**Minimum direct gap and minimum optical phonon frequency of crystals that contain carbon**

The table lists minimum direct gap and minimum optical phonon frequency for 7 crystals that contain carbon. All values were calculated with AM05 in SIESTA 5.4.2.

```
crystal  structure  minimum direct gap (eV)  min. optical phonon at Γ (cm⁻¹)
Li6SeC        R-3m                      0.6                             64.6
TiSiC2      P6_3mc                      1.2                             74.0
Ga2CS          R3m                      1.4                             98.4
SiC           R-3m                      1.8                            192.9
SiC       wurtzite                      3.8                            253.0
Li2CO3    P6_3/mcm                      4.1                            141.2
SiCO4        F-43m                      6.2                           −219.9
```

The minimum direct gap is largest for SiCO4 (6.2 eV) and smallest for Li6SeC (0.6 eV). In this table, the minimum direct gap and the minimum optical phonon frequency show no clear relation. In the phonon table, a negative frequency is the convention for an imaginary one. Any imaginary frequency indicates that this form of the structure is unstable.